Antimony vacancies compared by maximum shift of a host atom, outward shift of the neighbours and defect formation energy

Here we collect 15 antimony vacancies and list their maximum shift of a host atom, outward shift of the neighbours and defect formation energy. All values were calculated with PET-OMat-S+D3(BJ), using UPET.

```json
[
  {"crystal": "NaSbO3", "crystal structure": "R-3", "defect": "Sb vacancy, cell of 39 atoms", "max. shift of a host atom (Å)": 0.24, "mean outward shift of neighbours (Å)": 0.206, "defect formation energy (eV)": 12.96},
  {"crystal": "Al2GaSb2As", "crystal structure": "Imm2", "defect": "Sb vacancy, cell of 29 atoms", "max. shift of a host atom (Å)": 0.67, "mean outward shift of neighbours (Å)": -0.318, "defect formation energy (eV)": 2.96},
  {"crystal": "Al3In2Sb5", "crystal structure": "R3m", "defect": "Sb vacancy (site 3 of 5), cell of 29 atoms", "max. shift of a host atom (Å)": 1.43, "mean outward shift of neighbours (Å)": -0.357, "defect formation energy (eV)": 2.86},
  {"crystal": "GaAlSb2", "crystal structure": "P3m1", "defect": "Sb vacancy (site 1 of 6), cell of 35 atoms", "max. shift of a host atom (Å)": 0.70, "mean outward shift of neighbours (Å)": -0.477, "defect formation energy (eV)": 2.76},
  {"crystal": "GaSb", "crystal structure": "zinc blende", "defect": "Sb vacancy, cell of 31 atoms", "max. shift of a host atom (Å)": 0.57, "mean outward shift of neighbours (Å)": -0.567, "defect formation energy (eV)": 2.70},
  {"crystal": "BiSbS3", "crystal structure": "P2_1/m", "defect": "Sb vacancy, cell of 29 atoms", "max. shift of a host atom (Å)": 0.26, "mean outward shift of neighbours (Å)": 0.076, "defect formation energy (eV)": 2.60},
  {"crystal": "SbSI", "crystal structure": "Pnma", "defect": "Sb vacancy, cell of 23 atoms", "max. shift of a host atom (Å)": 0.87, "mean outward shift of neighbours (Å)": -0.376, "defect formation energy (eV)": 2.27},
  {"crystal": "Ga3SbAs2", "crystal structure": "P3m1", "defect": "Sb vacancy, cell of 23 atoms", "max. shift of a host atom (Å)": 0.74, "mean outward shift of neighbours (Å)": -0.219, "defect formation energy (eV)": 2.27},
  {"crystal": "Sb4Te5Se", "crystal structure": "C2/m", "defect": "Sb vacancy (next to 2 Se and 4 Te), cell of 29 atoms", "max. shift of a host atom (Å)": 0.21, "mean outward shift of neighbours (Å)": -0.033, "defect formation energy (eV)": 1.41},
  {"crystal": "Sb2S3", "crystal structure": "R-3m", "defect": "Sb vacancy, −0.5% biaxial strain in the (0001) plane, cell of 34 atoms", "max. shift of a host atom (Å)": 0.12, "mean outward shift of neighbours (Å)": 0.035, "defect formation energy (eV)": 1.32},
  {"crystal": "ZrCdSb2", "crystal structure": "P3m1", "defect": "Sb vacancy (8-fold site), cell of 35 atoms", "max. shift of a host atom (Å)": 0.81, "mean outward shift of neighbours (Å)": -0.304, "defect formation energy (eV)": 1.29},
  {"crystal": "Sb6Te8Se", "crystal structure": "Cm", "defect": "Sb vacancy (site 1 of 6), cell of 29 atoms", "max. shift of a host atom (Å)": 0.20, "mean outward shift of neighbours (Å)": -0.039, "defect formation energy (eV)": 1.26},
  {"crystal": "Sb2Te3", "crystal structure": "R-3m", "defect": "Sb vacancy, cell of 34 atoms", "max. shift of a host atom (Å)": 0.15, "mean outward shift of neighbours (Å)": -0.032, "defect formation energy (eV)": 1.16},
  {"crystal": "Sb4AsTe4Br", "crystal structure": "–", "defect": "Sb vacancy (site 4 of 4), sheet, cell of 19 atoms", "max. shift of a host atom (Å)": 2.13, "mean outward shift of neighbours (Å)": -0.394, "defect formation energy (eV)": 1.01},
  {"crystal": "SbS", "crystal structure": "P-3m1", "defect": "Sb vacancy (site 1 of 3), cell of 35 atoms", "max. shift of a host atom (Å)": 0.37, "mean outward shift of neighbours (Å)": 0.028, "defect formation energy (eV)": 0.90}
]
```

Of all the crystals listed, the Sb vacancy in NaSbO3 has the largest outward shift of the neighbours (0.206 Å) and the Sb vacancy in GaSb the smallest (−0.567 Å). Compare maximum shift of a host atom and outward shift of the neighbours and you find that the larger the maximum shift of a host atom, the smaller the outward shift of the neighbours, in most but not all cases. A counterexample is the Sb vacancy in Al3In2Sb5, which has a larger maximum shift of a host atom than the Sb vacancy in GaSb (1.43 Å against 0.57 Å) and still an outward shift of the neighbours that is larger (−0.357 Å against −0.567 Å). Look also at the Sb vacancy in NaSbO3 and the Sb vacancy in Sb2Te3. The maximum shift of a host atom is larger for the Sb vacancy in NaSbO3, with 0.24 Å against 0.15 Å for the Sb vacancy in Sb2Te3. The outward shift of the neighbours of the Sb vacancy in NaSbO3, however, is larger: 0.206 Å for the Sb vacancy in NaSbO3 against −0.032 Å for the Sb vacancy in Sb2Te3. It helps to group the crystals. Those that contain gallium, 4 in all, have a mean outward shift of the neighbours of −0.395 Å, while the others come to −0.108 Å. All defects here are neutral. Their energies refer to atoms exchanged with the pure elements.